**Crystals of space group P4/mmm that contain bismuth: computed lattice parameter a and density**

The table below lists the lattice parameter a and density of 6 crystals of space group P4/mmm that contain bismuth, calculated with revPBE in SIESTA. No calculation is needed for the mean atomic mass, which is fixed by the formula of each crystal.

```
crystal,mean atomic mass (u),a (Å),density (g/cm³)
Ca2NbBiO6,48,4.2853,5.096
LiBi,108,3.3941,7.197
ScAlBi2O6,59,3.9874,7.800
TiAlBi2O6,59,3.9179,8.126
AlRuBi2O6,64,3.9127,8.810
GaTlBi2,173,4.9139,9.223
```

In terms of lattice parameter a, GaTlBi2 comes out on top with 4.9139 Å, and LiBi at the bottom with 3.3941 Å. In this set of crystals, density and lattice parameter a do not appear to be related in any clear way.